# Calculated change in volume per atom, distance to the site's neighbours and substitution energy of sulfur-doped crystals

For 9 sulfur-doped crystals, the change in volume per atom, distance to the site's neighbours and substitution energy were calculated with PBE, using VASP. The results are given in the following table.

| crystal | crystal structure | defect | change in volume (%) | mean distance to neighbours (Å) | substitution energy (eV) |
|---|---|---|---|---|---|
| Mg3ZnO4 | Pm-3m | S-doped, cell of 32 atoms | 5.2 | 2.3345 | 4.6 |
| Cs2HfCl6 | Fm-3m | S-doped, cell of 36 atoms | 0.2 | 2.4901 | 3.1 |
| LaCl3 | P6_3/m | S-doped, cell of 24 atoms | 0.6 | 3.2966 | 2.8 |
| LiI | NiAs type | S-doped, cell of 48 atoms | −1.4 | 2.4435 | 2.0 |
| Al4GaAsP4 | Cm | S-doped, cell of 30 atoms | −0.5 | 2.4486 | 0.4 |
| Al4In4SbAs7 | Pm | S-doped, cell of 32 atoms | 0.3 | 2.6307 | 0.0 |
| AlIn5Sb4As2 | P3m1 | S-doped, cell of 48 atoms | −0.8 | 2.7400 | −0.4 |
| Al3AsN2 | Imm2 | S-doped, cell of 30 atoms | −0.6 | 2.3802 | −1.2 |
| MgH2SeO5 | C2/c | S-doped, cell of 36 atoms | −2.1 | 1.4903 | −3.2 |

Of the crystals in the table, S-doped Mg3ZnO4 had the highest substitution energy, at 4.6 eV, and S-doped MgH2SeO5 the lowest, at −3.2 eV. In most cases, a larger change in volume per atom was accompanied by a higher substitution energy. This did not hold for S-doped Al4In4SbAs7 and S-doped LiI. The change in volume per atom of S-doped Al4In4SbAs7, 0.3 %, exceeded that of S-doped LiI, −1.4 %, but the substitution energy of S-doped Al4In4SbAs7 was lower, at 0.0 eV against 2.0 eV. Averaged over the 4 crystals that contain aluminium, the substitution energy was −0.3 eV, compared with 1.9 eV for the remaining crystals. The defects carried no charge, and their energies were referenced to the pure elements as the source and sink of atoms.